The table below contains 12 crystals that contain silicon. For each of them it gives the formation energy, mean nearest-neighbour distance and minimum direct gap, which were calculated with r2SCAN using VASP.

```
crystal       structure  formation energy (eV/atom)  mean nearest-neighbour distance (Å)  minimum direct gap (eV)
BeSiN2             P3m1                       -1.26                                 1.72                     4.54
CaSiF6            Fm-3m                       -3.77                                 1.76                     8.30
Li2SiN2          I4/mmm                       -0.51                                 1.78                     2.07
Hf2SiGeO8           I-4                       -3.17                                 1.79                     5.29
TiSi3O8            Cmmm                       -2.96                                 1.79                     2.23
Ca2SiO4           P-3m1                       -3.23                                 1.80                     4.96
TiSi4C5           I-4m2                       -0.28                                 1.90                     1.31
BeSiAs2           I-42d                       -0.30                                 2.29                     1.34
SiGe2              Imm2                        0.01                                 2.41                     1.31
SiGe9               R3m                        0.01                                 2.44                     0.54
Ca3SiO             Imma                       -1.64                                 2.51                     0.32
ScAuSi     half-Heusler                       -0.75                                 2.67                     1.71
```

As a general tendency, the minimum direct gap is smaller where the formation energy is higher. BeSiAs2 and Ca3SiO go against this tendency. The formation energy of BeSiAs2 (-0.30 eV/atom) is higher than that of Ca3SiO (-1.64 eV/atom), yet its minimum direct gap (1.34 eV) is larger than the minimum direct gap of Ca3SiO (0.32 eV). If the table is split into the 4 crystals that contain oxygen and the rest, the mean formation energy is -2.75 eV/atom for the first group and -0.86 eV/atom for the second.